## Numerical experiment: maximum instantaneous d-shell moment and maximum lasting d-shell moment of crystals of space group P2_13

In this experiment 10 crystals of space group P2_13 were calculated with PBEsol+DMFT in w2dynamics, and their maximum instantaneous d-shell moment and maximum lasting d-shell moment are set out below. Geometries were taken from a prior relaxation with r2SCAN. The DMFT results are for the paramagnetic state at 600 K. The mean atomic mass is fixed by the composition and is not an outcome of the calculations.

<table>
<tr><th>crystal</th><th>max. instantaneous moment of a d shell (μB)</th><th>max. lasting moment of a d shell (μB)</th><th>mean atomic mass (u)</th></tr>
<tr><td>AlNi</td><td>0.95</td><td>0.042</td><td>42.84</td></tr>
<tr><td>RhSn</td><td>1.14</td><td>0.029</td><td>110.81</td></tr>
<tr><td>LaRhSi</td><td>1.14</td><td>0.034</td><td>89.97</td></tr>
<tr><td>AlCo</td><td>1.35</td><td>0.225</td><td>42.96</td></tr>
<tr><td>CoGe</td><td>1.36</td><td>0.124</td><td>65.78</td></tr>
<tr><td>RuGe</td><td>1.47</td><td>0.085</td><td>86.85</td></tr>
<tr><td>FeSi</td><td>1.62</td><td>0.291</td><td>41.97</td></tr>
<tr><td>MoGe</td><td>1.77</td><td>0.158</td><td>84.29</td></tr>
<tr><td>FeGe</td><td>1.89</td><td>0.862</td><td>64.24</td></tr>
<tr><td>VGe</td><td>1.91</td><td>0.192</td><td>61.79</td></tr>
</table>

The maximum instantaneous d-shell moment and the maximum lasting d-shell moment broadly go together: crystals whose maximum instantaneous d-shell moment is larger mostly have a larger maximum lasting d-shell moment. An exception is RuGe: its maximum instantaneous d-shell moment is larger than that of AlCo (1.47 μB against 1.35 μB), yet its maximum lasting d-shell moment is smaller (0.085 μB against 0.225 μB). The same holds for VGe relative to FeSi. Its maximum instantaneous d-shell moment is larger (1.91 μB against 1.62 μB), while its maximum lasting d-shell moment is smaller (0.192 μB against 0.291 μB). The largest maximum instantaneous d-shell moment belongs to VGe (1.91 μB) and the smallest to AlNi (0.95 μB).